### Calculated mean nearest-neighbour distance, Drude plasma energy and basal-plane phonon-limited resistivity at 300 K of crystals of space group P-6m2

I calculated the mean nearest-neighbour distance, Drude plasma energy and basal-plane phonon-limited resistivity at 300 K of 10 crystals of space group P-6m2 with r2SCAN, using the unnamed plane-wave code, and collected the results in the table below. Note on the mean atomic mass: it is derived from the formula, not from the calculations.

```
crystal	mean nearest-neighbour distance (Å)	mean atomic mass (u)	Drude plasma energy (eV)	basal-plane phonon-limited resistivity at 300 K (μΩ cm)
Nb2P3	2.3720	55.75	3.032	96.27
Ta2P3	2.3670	90.96	3.172	88.47
ZrWC2	2.2205	74.77	3.408	33.73
Mo2GeC	2.3095	69.14	4.090	32.49
W2P3	2.3279	92.12	3.070	27.09
Sr2NiCuAs2	2.6727	74.55	3.250	16.72
Sr2NiCuP2	2.5917	59.90	3.391	14.85
InAu2Sb	2.8214	157.63	6.322	14.41
VMoN2	2.1027	43.73	4.313	11.68
CuRu5	2.6097	94.82	6.742	10.23
```

As a rule, the basal-plane phonon-limited resistivity at 300 K is lower where the Drude plasma energy is higher, though not in every case. This does not hold for ZrWC2 and W2P3: ZrWC2 has the higher Drude plasma energy of the two, 3.408 eV against 3.070 eV, and still the higher basal-plane phonon-limited resistivity at 300 K, 33.73 μΩ cm against 27.09 μΩ cm.

For Nb2P3 I get a Drude plasma energy of 3.032 eV and for W2P3 one of 3.070 eV, nearly the same. The basal-plane phonon-limited resistivity at 300 K, however, is 96.27 μΩ cm for Nb2P3 and 27.09 μΩ cm for W2P3. For the 4 crystals that contain phosphorus, the Drude plasma energy averages 3.166 eV, against 4.688 eV for the remaining ones. The Drude plasma energy ranges from 3.032 eV for Nb2P3 up to 6.742 eV for CuRu5.